**Crystals of space group P4/mmm that contain oxygen, with calculated maximum atomic spin moments**

Calculated data: maximum atomic spin moments of 8 crystals of space group P4/mmm that contain oxygen. Method: OFR2. Program: VASP 6.6.1. The crystal structures come from an earlier relaxation with r2SCAN. The mean atomic mass is given for reference. It follows directly from the formula.

| crystal | max. spin moment of an atom (μB) | mean atomic mass (u) |
|---|---|---|
| Ca2Cr2O5 | 2.685 | 29.3 |
| CaYFe2O5 | 3.269 | 35.6 |
| ZnCuO2 | 0.596 | 40.2 |
| SrYFe2O5 | 3.325 | 40.9 |
| BaYFe2O5 | 3.496 | 46.4 |
| Ba2TiRuO6 | 0.779 | 52.0 |
| TaFePb2O6 | 3.614 | 74.7 |
| TaRuPb2O6 | 0.749 | 79.2 |

For maximum atomic spin moment, the top value is 3.614 μB, for TaFePb2O6. The bottom value is 0.596 μB, for ZnCuO2. Mean atomic mass says little about maximum atomic spin moment in this set. No clear pattern shows.